The table below lists the density and formation energy of 11 crystals of space group Pmn2_1. All values were calculated with MACE-MPA-0+D3(BJ) in MACE.

```
crystal   density (g/cm³)  formation energy (eV/atom)
AlGaS3                2.8                     −0.8256
AlGaO3                3.4                     −2.5217
GaAlAs2               4.5                     −0.3736
CdSeO4                5.2                     −1.0691
SiGeO4                5.2                     −2.3739
Sb2SeSI2              5.4                     −0.5328
In2TeSe               5.6                     −0.3826
TaNbO5                5.9                     −2.8547
WMoTeS3               7.1                     −0.7281
HfSiO4                7.4                     −3.1867
CdBi2O6               7.9                     −1.0188
```

Of the crystals listed, CdBi2O6 has the highest density, at 7.9 g/cm³, and AlGaS3 has the lowest density, at 2.8 g/cm³. In this table the density and the formation energy show no clear relation to each other. Of the crystals listed, 3 contain gallium. Their mean density is 3.6 g/cm³, while that of the others is 6.2 g/cm³.